The table below lists the lattice parameter c and formation energy of 8 crystals of space group Pnma that contain silicon, all calculated with LDA in GPAW 26.7.0.

| crystal | c (Å) | formation energy (eV/atom) |
|---|---|---|
| TiSi | 4.93 | -0.853 |
| HfSi | 5.17 | -0.901 |
| ZrSi | 5.24 | -1.030 |
| NiSi | 5.49 | -0.603 |
| PtSi | 5.90 | -0.716 |
| HfFeSi | 6.77 | -0.892 |
| NbPtSi | 7.31 | -0.851 |
| HfPtSi | 7.46 | -1.158 |

- At the upper end of the lattice parameter c range is HfPtSi, with 7.46 Å. At the lower end is TiSi, with 4.93 Å.
- The formation energy does not follow the lattice parameter c in any obvious pattern within this set.
- Take TiSi 4.93 Å, ZrSi 5.24 Å, HfSi 5.17 Å: a single element moves down its group, and the lattice parameter c does not follow a steady trend along the way.
- If you split the table, the 3 crystals that contain platinum come to a mean lattice parameter c of 6.89 Å, compared with 5.52 Å for the rest.